# Films with (010) faces: density of states near the Fermi level and work function

Each of the 13 films with (010) faces below appears with its density of states near the Fermi level and work function, computed with LDA in CP2K.

```
crystal          crystal structure                   film  DOS within 0.2 eV of the Fermi level (states/eV per atom)  work function (eV)
VNi2(010)                     Immm                  8.8 Å                                                      1.235               4.746
Al3Ni(010)                    C2/m                  8.3 Å                                                      0.373               4.344
Mo2C(010)                     Pbcn                  9.0 Å                                                      0.672               4.588
NiSn(010)                     Pnma                  9.5 Å                                                      0.535               4.742
ZrTiMo2C4(010)                C2/m                  4.6 Å                                                      0.414               4.315
TiGe2(010)                    Fddd                  6.4 Å                                                      0.484               4.682
Ni2SiGe(010)                P2_1/m                  5.0 Å                                                      0.446               4.633
ZnAg3(010)                    C2/m                  4.3 Å                                                      0.282               4.344
TiCoNi2Si2(010)             Pmc2_1                  6.8 Å                                                      0.830               4.214
ZrTe(010)                     Pnma                  9.3 Å                                                      0.719               3.994
Ag3O4(010)                       –  9 Å, O at the surface                                                      0.591               6.505
Ag3NO3(010)                      –  9 Å, N at the surface                                                      0.412               5.867
TiMoSi2(010)                P2_1/m                  4.0 Å                                                      0.730               4.589
```

Between density of states near the Fermi level and work function, the table shows no evident trend. Averaged over the 3 crystals that contain silver, the work function is 5.572 eV, compared with 4.485 eV for the rest.